# Crystals of three elements, maximum zone-centre phonon frequency without LO shift and Debye temperature

Listed below are maximum zone-centre phonon frequency without LO shift and Debye temperature of 14 crystals of three elements. All values were calculated with PET-OMAD-S using UPET.

| crystal | structure | max. phonon at Γ, no LO shift (cm⁻¹) | elastic Debye temperature (K) |
|---|---|---|---|
| AuPd2Te6 | P-31m | 176.32 | 210.7 |
| Cu2AgSn | Pmn2_1 | 192.80 | 248.5 |
| RbNbS3 | Amm2 | 405.67 | 259.4 |
| YSc3Sb4 | R-3m | 231.10 | 282.6 |
| TaWMo2 | Cmm2 | 242.64 | 327.0 |
| Ge3SeS2 | P-3m1 | 238.69 | 328.6 |
| PtW2Si3 | Cm | 406.99 | 331.1 |
| Si5Ge7P16 | P1 | 501.52 | 352.2 |
| ZrWSi2 | Pmmm | 432.36 | 371.5 |
| VZn3N3 | P6_3/mmc | 847.15 | 399.8 |
| TiWC | P3m1 | 684.05 | 441.2 |
| Nb2SiC | Pmc2_1 | 580.13 | 485.8 |
| ZrHf4N5 | R-3m | 567.61 | 508.6 |
| Mg2FeH6 | Fm-3m | 1953.51 | 795.1 |

Debye temperature ranges from 210.7 K for AuPd2Te6 to 795.1 K for Mg2FeH6. Broadly, Debye temperature rises with maximum zone-centre phonon frequency without LO shift. VZn3N3 and ZrHf4N5 go against this tendency. The maximum zone-centre phonon frequency without LO shift of VZn3N3 is 847.15 cm⁻¹ and that of ZrHf4N5 is 567.61 cm⁻¹, but the Debye temperature of VZn3N3, 399.8 K, is lower than that of ZrHf4N5, 508.6 K.